Using GPAW 26.7.0 and PBE+D3(BJ), we calculated the mean nearest-neighbour distance and formation energy for 10 crystals of three elements, and the table shows the results. The average atomic mass comes from the chemical formula rather than from the calculations.

\begin{tabular}{lrrr}
\hline
crystal & mean nearest-neighbour distance (Å) & formation energy (eV/atom) & mean atomic mass (u) \\
\hline
VWSe4 (P-6m2) & 2.51 & -0.6280 & 91.8 \\
CdSbTe3 (C2/m) & 2.79 & 0.0115 & 123.4 \\
PtWS4 (P-6m2) & 2.42 & -0.3637 & 84.5 \\
SbSI (Pnma) & 2.71 & -0.5563 & 93.6 \\
Bi3SbTe6 (R-3m) & 3.07 & -0.1986 & 151.4 \\
W2Se3S (P-6m2) & 2.49 & -0.6554 & 106.1 \\
Hf2VS6 (C2/m) & 2.45 & -1.3945 & 66.7 \\
ZrTiS4 (P-6m2) & 2.50 & -1.3609 & 44.6 \\
PSeS (C2/m) & 2.22 & -0.0241 & 47.3 \\
Zn2SeS (P-4m2) & 2.37 & -0.7627 & 60.4 \\
\hline
\end{tabular}

Of all the crystals here, Bi3SbTe6 has the largest mean nearest-neighbour distance (3.07 Å) and PSeS the smallest (2.22 Å). A higher mean atomic mass mostly comes with a larger mean nearest-neighbour distance. Compare PtWS4 with ZrTiS4. PtWS4 has a higher mean atomic mass, 84.5 u against 44.6 u, and still its mean nearest-neighbour distance, at 2.42 Å, is smaller than that of ZrTiS4, at 2.50 Å.